Calculated values: lattice parameter a, density and minimum direct gap of crystals of space group P6_322

In the following table, 6 crystals of space group P6_322 are compared by their lattice parameter a, density and minimum direct gap, as calculated with PBEsol in VASP 6.6.1.

| crystal | a (Å) | density (g/cm³) | minimum direct gap (eV) |
|---|---|---|---|
| BaFe2Se4 | 6.3021 | 4.725 | 0.380 |
| BaFe2O4 | 5.2983 | 4.812 | 1.574 |
| GeO2 | 5.1430 | 3.292 | 3.396 |
| SiO2 | 5.0772 | 2.078 | 5.553 |
| LiTaO3 | 4.9757 | 8.005 | 3.334 |
| CO2 | 4.0806 | 2.781 | 5.794 |

Among these crystals, CO2 shows the largest minimum direct gap (5.794 eV), while BaFe2Se4 shows the smallest (0.380 eV). There is a general tendency for the minimum direct gap to be smaller when the lattice parameter a is larger. The tendency does not hold for GeO2 and LiTaO3: GeO2 has the larger lattice parameter a of the two, 5.1430 Å against 4.9757 Å, but its minimum direct gap, 3.396 eV, is larger than that of LiTaO3, 3.334 eV. For the series CO2 5.794 eV, SiO2 5.553 eV, GeO2 3.396 eV, whose members differ only in one element taken from successive periods of the same group, the minimum direct gap decreases at every step.